Table of formation energy and maximum atomic spin moment: crystals that contain indium

Using GPAW 26.7.0 at the PBE level, I obtained the formation energy and maximum atomic spin moment of 7 crystals that contain indium, as listed below. I obtained the mean atomic mass from the formula of each crystal, not from the calculations.

| crystal | structure | formation energy (eV/atom) | mean atomic mass (u) | max. spin moment of an atom (μB) |
|---|---|---|---|---|
| Ti3InO6 | R3 | -2.445 | 35 | 0.803 |
| MnIn2FeO6 | P-6m2 | -1.462 | 44 | 3.888 |
| NaMn2InS4 | I-42m | -0.729 | 47 | 4.003 |
| In2FeS4 | spinel | -0.470 | 59 | 3.168 |
| Mn2In8NiCu | P422 | 0.008 | 96 | 2.855 |
| InCoAu2Sb | P3m1 | 0.167 | 138 | 1.625 |
| InCoCu | P3m1 | 0.400 | 79 | 1.482 |

- In this table InCoCu has the highest formation energy, 0.400 eV/atom, and Ti3InO6 the lowest, -2.445 eV/atom.
- In most cases, the crystal with the higher mean atomic mass also has the higher formation energy.
- One counterexample is Mn2In8NiCu compared with InCoCu. Its mean atomic mass is higher (96 u versus 79 u), while its formation energy is lower (0.008 eV/atom versus 0.400 eV/atom).